# Tabulated densities for crystals that contain gold

The following table gives the calculated densities of 11 crystals that contain gold. The calculations were carried out with SevenNet-l3i5 in SevenNet. No calculation enters the mean atomic mass, which is fixed by the formula of each crystal.

| crystal | mean atomic mass (u) | density (g/cm³) |
|---|---|---|
| InAu2PdSn4 (P2/m) | 136 | 9.3 |
| Zn2AgAu (Heusler) | 109 | 11.2 |
| NiCuAu2Sn4 (C2/m) | 124 | 9.9 |
| Ca6MgAu (C2/m) | 58 | 2.8 |
| CoAu2Sn (P4mm) | 143 | 13.8 |
| Na2Au (I4/mcm) | 81 | 5.2 |
| In2Ag2Au3Sn3 (Pm) | 139 | 9.9 |
| MnAu2 (I4/mmm) | 150 | 14.6 |
| CoNi2AuSi4 (Pm) | 61 | 7.6 |
| Zn4Cu2AuPt (Pmmm) | 98 | 11.3 |
| Ca3Au (Pnma) | 79 | 4.0 |

The density tends to be higher where the mean atomic mass is higher. Comparison of InAu2PdSn4 with Zn4Cu2AuPt shows a departure from this pattern. The mean atomic mass of InAu2PdSn4 is higher (136 u compared with 98 u), whereas its density is lower (9.3 g/cm³ compared with 11.3 g/cm³). That InAu2PdSn4 is less dense than Zn4Cu2AuPt, although its atoms are heavier, is due to the greater room they occupy. Each atom in InAu2PdSn4 takes up 24.46 Å³ on average, as against 14.35 Å³ in Zn4Cu2AuPt. At one end of the range lies MnAu2, with a density of 14.6 g/cm³, and at the other end lies Ca6MgAu, with a density of 2.8 g/cm³.